The values in the table were not taken from experiment but calculated with PBE in Quantum ESPRESSO: they gave the effective electron mass and effective hole mass of 20 crystals that contain zinc. The calculations started from structures that had been relaxed with PBEsol. Unlike the other columns, the mean atomic mass was not calculated but taken from the chemical formula.

```
crystal             electron mass (mₑ)  mean atomic mass (u)  hole mass (mₑ)
MgZnCd2Te4 (I-4)                 0.103                   103           0.233
MgZnCd2Te4 (P-4m2)               0.102                   103           0.230
MgZn3Hg2Se6 (Cc)                 0.063                    91           0.169
Zn4PbSe5 (R3m)                   0.918                    86           0.434
Zn2TeSe (P3m1)                   0.098                    84           0.224
ZnHgS2 (P3m1)                    0.078                    83           0.212
ZnCdHgS3 (P3m1)                  0.083                    79           0.211
Zn2TeS (R3m)                     0.124                    73           0.212
Zn2Cd4SeS5 (P3m1)                0.122                    68           0.366
MgZn4Se5 (R3m)                   0.113                    68           0.281
MgZnSe2 (P3m1)                   0.136                    62           0.352
MgZnCd2S4 (P3m1)                 0.172                    55           0.502
Zn4SeS3 (Pm)                     0.163                    55           0.386
Zn3CdO4 (Amm2)                   0.111                    47           0.256
Zn3CdO4 (P-43m)                  0.085                    47           0.261
Zn3GaInO6 (R3m)                  0.190                    43           0.975
ZnO (wurtzite)                   0.156                    41           0.471
Ca2ZnN2 (I4/mmm)                 1.216                    35           0.787
ZnSiN2 (R3m)                     0.230                    30           0.593
MgZnSi2O6 (C2/c)                 0.458                    24           4.918
```

Crystals with a larger effective hole mass mostly had a larger effective electron mass as well, though the tendency was not strict. For Zn3CdO4 (P-43m) compared with Zn2TeS, the tendency was reversed. The effective hole mass was 0.261 mₑ against 0.212 mₑ, while the effective electron mass was 0.085 mₑ against 0.124 mₑ, so Zn3CdO4 (P-43m) had the larger effective hole mass and still the smaller effective electron mass.

It should be kept in mind that calculations like these do not show whether all of these crystals can be made. Some exist only on paper.